### Crystals of two elements: calculated densities of states near the Fermi level

For 11 crystals of two elements, the densities of states near the Fermi level were calculated with HSE12s, using the unnamed plane-wave code. The results are given in the following table. Before these calculations, the structures were relaxed with r2SCAN. Unlike the other columns, the mean atomic mass was derived from the formula of each crystal rather than calculated.

\begin{tabular}{lrrr}
\hline
crystal & structure & mean atomic mass (u) & DOS within 0.2 eV of the Fermi level (states/eV per atom) \\
\hline
Ti3Pd2 & I4/mmm & 71.29 & 0.8 \\
Sc2O & I4\_1/amd & 35.30 & 0.3 \\
NbGe2 & P6\_222 & 79.39 & 0.3 \\
TiB2 & P6/mmm & 23.16 & 0.1 \\
Nb7Ru & I4/mmm & 93.93 & 0.7 \\
AlCu5 & P-62m & 57.45 & 0.2 \\
Ta3Pd2 & I4/mmm & 151.14 & 0.5 \\
PdRh2 & Immm & 104.08 & 1.2 \\
TiGe2 & P6\_222 & 64.38 & 0.4 \\
InNi3 & P6\_3/mmc & 72.72 & 0.3 \\
AlRu5 & P-62m & 88.72 & 0.9 \\
\hline
\end{tabular}

A tendency was apparent for the mean atomic mass to be higher in crystals whose density of states near the Fermi level was higher. This did not hold for AlRu5 and Ta3Pd2. The density of states near the Fermi level of AlRu5, 0.9 states/eV per atom, exceeded that of Ta3Pd2, 0.5 states/eV per atom, but the mean atomic mass of AlRu5 was lower, at 88.72 u against 151.14 u. Ti3Pd2 and NbGe2 also departed from the tendency: the density of states near the Fermi level of Ti3Pd2 was higher (0.8 states/eV per atom compared with 0.3 states/eV per atom), but its mean atomic mass (71.29 u) was lower than the mean atomic mass of NbGe2 (79.39 u). The density of states near the Fermi level ranged from 0.1 states/eV per atom for TiB2 to 1.2 states/eV per atom for PdRh2. Separating the 3 crystals that contain palladium from the others gave a mean density of states near the Fermi level of 0.8 states/eV per atom for the former and 0.4 states/eV per atom for the latter.